## Crystals of the Cu3Au type, calculated density of states near the Fermi level, mean nearest-neighbour distance and longitudinal speed of sound

This entry records density of states near the Fermi level, mean nearest-neighbour distance and longitudinal speed of sound for 15 crystals of the Cu3Au type. None of the values are measured: each comes from an r2SCAN calculation in GPAW 26.7.0.

| crystal | DOS within 0.2 eV of the Fermi level (states/eV per atom) | mean nearest-neighbour distance (Å) | longitudinal speed of sound (km/s) |
|---|---|---|---|
| YAl3 | 0.280 | 3.001 | 6.9 |
| CaSn3 | 0.287 | 3.350 | 3.6 |
| TaIr3 | 0.320 | 2.759 | 5.5 |
| TiNi3 | 0.350 | 2.528 | 6.7 |
| LuGa3 | 0.359 | 2.943 | 4.0 |
| MnAg3 | 0.383 | 2.896 | 3.9 |
| YPd3 | 0.391 | 2.899 | 4.7 |
| NaPb3 | 0.482 | 3.455 | 2.4 |
| YSn3 | 0.523 | 3.320 | 3.5 |
| LuPd3 | 0.524 | 2.869 | 4.4 |
| MnPt3 | 0.716 | 2.772 | 4.4 |
| TiZn3 | 0.739 | 2.746 | 5.0 |
| Ru3W | 0.861 | 2.715 | 6.3 |
| NbRu3 | 1.059 | 2.740 | 6.4 |
| Ni3Ru | 1.681 | 2.519 | 6.2 |

The highest longitudinal speed of sound in the table belongs to YAl3 (6.9 km/s), and the lowest to NaPb3 (2.4 km/s). On the whole, crystals with a higher longitudinal speed of sound have a smaller mean nearest-neighbour distance. The tendency is not without exceptions. YAl3 goes against this: its longitudinal speed of sound is higher than that of TiZn3 (6.9 km/s against 5.0 km/s), yet its mean nearest-neighbour distance is larger (3.001 Å against 2.746 Å). The 3 crystals that contain ruthenium have a mean longitudinal speed of sound of 6.3 km/s, against 4.6 km/s for the others.